Below are the calculated gap between filled and empty levels and maximum atomic spin moment of 10 gallium vacancies. All values come from r2SCAN calculations in VASP.

<table>
<tr><th>crystal</th><th>crystal structure</th><th>defect</th><th>gap between filled and empty levels (eV)</th><th>max. spin moment of an atom (μB)</th></tr>
<tr><td>Ga2O3</td><td>C2/m</td><td>Ga vacancy (4-fold site), cell of 29 atoms</td><td>0.605</td><td>0.728</td></tr>
<tr><td>CsGaS2</td><td>C2/c</td><td>Ga vacancy, cell of 31 atoms</td><td>0.584</td><td>0.338</td></tr>
<tr><td>Ga3AsN2</td><td>Cmc2_1</td><td>Ga vacancy (3-fold site), cell of 35 atoms</td><td>0.312</td><td>0.340</td></tr>
<tr><td>ZnGa2S4</td><td>I-4</td><td>Ga vacancy (site 2 of 2), cell of 34 atoms</td><td>0.268</td><td>0.391</td></tr>
<tr><td>Al2GaInN4</td><td>Cm</td><td>Ga vacancy (site 2 of 2), cell of 31 atoms</td><td>0.142</td><td>0.504</td></tr>
<tr><td>NaGaSe2</td><td>I4/mcm</td><td>Ga vacancy, cell of 31 atoms</td><td>0.000</td><td>0.398</td></tr>
<tr><td>GaInN2</td><td>I-42d</td><td>Ga vacancy, cell of 31 atoms</td><td>0.000</td><td>0.496</td></tr>
<tr><td>MgScGaO4</td><td>Imma</td><td>Ga vacancy, cell of 27 atoms</td><td>0.000</td><td>0.432</td></tr>
<tr><td>Sr2GaSbO6</td><td>P4/mbm</td><td>Ga vacancy, cell of 39 atoms</td><td>0.000</td><td>0.399</td></tr>
<tr><td>Lu3GaO6</td><td>R-3</td><td>Ga vacancy (site 2 of 2), cell of 39 atoms</td><td>0.000</td><td>0.251</td></tr>
</table>

For the Ga vacancy in ZnGa2S4 and the Ga vacancy in NaGaSe2, the maximum atomic spin moment is 0.391 μB and 0.398 μB, nearly the same, whereas the gap between filled and empty levels is 0.268 eV and 0.000 eV. For these crystals, the maximum atomic spin moment and the gap between filled and empty levels appear unrelated.